## Results for point defects in crystals that contain arsenic: maximum shift of a host atom, outward shift of the neighbours and defect formation energy

Below are 8 point defects in crystals that contain arsenic with their maximum shift of a host atom, outward shift of the neighbours and defect formation energy. All values were calculated with PBE+D3(BJ) in GPAW 26.7.0.

```
crystal	crystal structure	defect	max. shift of a host atom (Å)	mean outward shift of neighbours (Å)	defect formation energy (eV)
TiAsCl	P3m1	Ti vacancy, +1% biaxial strain in the (0001) plane, cell of 26 atoms	1.142	-0.148	2.92
ZrTiAs2Br2	P2/m	Ti vacancy, cell of 23 atoms	0.643	0.094	1.45
As2Se3	C2/m	Se vacancy (site 2 of 3), cell of 29 atoms	0.493	0.041	1.17
As2S3	C2/m	S vacancy (site 3 of 3), cell of 29 atoms	0.339	-0.114	1.06
AlGa2AsP2	P3m1	As vacancy, cell of 23 atoms	0.279	-0.233	3.00
Al2AsP	P-4m2	Al-on-P antisite, cell of 32 atoms	0.239	0.140	4.21
As4P	Cm	As vacancy (site 3 of 8), cell of 29 atoms	0.209	-0.051	1.42
AlGaInAs3	P3m1	Al-on-Ga antisite, cell of 24 atoms	0.016	-0.014	-0.22
```

The Al-on-P antisite in Al2AsP has the largest outward shift of the neighbours in the table, at 0.140 Å, and the As vacancy in AlGa2AsP2 the smallest, at -0.233 Å. The maximum shift of a host atom and the outward shift of the neighbours seem to vary quite independently of each other in these crystals.

The defects are all neutral, and their energies refer to atoms exchanged with the pure elements.